Here are the calculated minimum direct gap and effective hole mass for 8 crystals of space group P3m1 that contain selenium, obtained with rev-vdW-DF2 in Quantum ESPRESSO 7.5. The mean atomic mass column comes from the formula, not from the calculations.

```
crystal      mean atomic mass (u)  minimum direct gap (eV)  hole mass (mₑ)
W2Mo2Se7S                    95.4                      0.8            1.20
WMo3Te2Se6                  100.1                      1.0            1.19
W2TeSe3                     122.0                      1.1            1.03
W4SeS7                       86.6                      1.4            0.89
MgPbSe2                      97.4                      1.4            0.82
CdPbSe2                     119.4                      1.1            0.74
HfSn2SeS5                    72.8                      1.1            0.56
Zr3Hf2Se3S7                  72.8                      0.9            0.31
```

The minimum direct gap does not follow the effective hole mass in any clear way in this set.